## Crystals that contain oxygen: bulk modulus, formation energy and Debye temperature

We calculated the bulk modulus, formation energy and Debye temperature of 12 crystals that contain oxygen. The method was PBEsol, and the program was GPAW.

| crystal | structure | bulk modulus (GPa) | formation energy (eV/atom) | elastic Debye temperature (K) |
|---|---|---|---|---|
| Lu2VPO8 | I-4m2 | 149.49 | −3.01 | 448.87 |
| CaSiO3 | cubic perovskite | 230.75 | −2.91 | 973.76 |
| SrSiO3 | cubic perovskite | 224.62 | −2.85 | 825.64 |
| Na2TaNbO6 | P4/mmm | 198.75 | −2.61 | 639.87 |
| ZrGeO4 | I-4m2 | 183.87 | −2.53 | 482.18 |
| ScAlIn2O6 | R3 | 183.06 | −2.43 | 569.05 |
| ScNbPb2O6 | Amm2 | 107.16 | −2.36 | 346.28 |
| Ba2WTeO8 | I-4 | 62.34 | −2.24 | 267.98 |
| HfGeO3 | cubic perovskite | 182.20 | −2.14 | 455.46 |
| ZrGeO3 | cubic perovskite | 171.18 | −2.11 | 514.13 |
| V2ZnCdO7 | C2 | 101.90 | −1.95 | 329.20 |
| ZrCu2WO6 | R-3 | 217.18 | −1.94 | 395.84 |

Of all crystals listed, CaSiO3 has the highest bulk modulus (230.75 GPa). Ba2WTeO8 has the lowest bulk modulus (62.34 GPa). In this table, Debye temperature and bulk modulus mostly rise together. A few crystals may depart from this. Compare ZrGeO3 with ZrCu2WO6. The Debye temperature is 514.13 K for ZrGeO3 and 395.84 K for ZrCu2WO6. The bulk modulus, however, is 171.18 GPa for ZrGeO3 and 217.18 GPa for ZrCu2WO6, so that of ZrGeO3 is lower.